Maximum zone-centre phonon frequency without LO shift, minimum optical phonon frequency, formation energy and mean nearest-neighbour distance, crystals of space group C2/c

Table lists 7 crystals of space group C2/c with maximum zone-centre phonon frequency without LO shift, minimum optical phonon frequency, formation energy and mean nearest-neighbour distance, calculated with PET-OMat-S in UPET.

```
crystal   max. phonon at Γ, no LO shift (cm⁻¹)  min. optical phonon at Γ (cm⁻¹)  formation energy (eV/atom)  mean nearest-neighbour distance (Å)
In2PtBi2                                128.33                            36.22                      -0.191                               2.8612
KFeTe2                                  247.41                            34.00                      -0.408                               2.8028
Hg2As3I                                 236.47                            25.11                      -0.088                               2.6649
NaLiGe2                                 316.50                            10.87                       0.031                               2.5747
NaLiSi2                                 546.51                            22.33                       0.251                               2.5119
KNiS2                                   355.05                            69.40                      -0.618                               2.4396
FeAs4                                   290.21                            65.35                      -0.105                               2.3460
```

Of all entries, KNiS2 has the highest minimum optical phonon frequency and NaLiGe2 the lowest (69.40 cm⁻¹ and 10.87 cm⁻¹). Crystals with a higher minimum optical phonon frequency mostly have a lower formation energy. Counterexample: minimum optical phonon frequency of FeAs4 is higher than that of KFeTe2 (65.35 cm⁻¹, 34.00 cm⁻¹), yet the formation energy of FeAs4 is higher (-0.105 eV/atom, -0.408 eV/atom).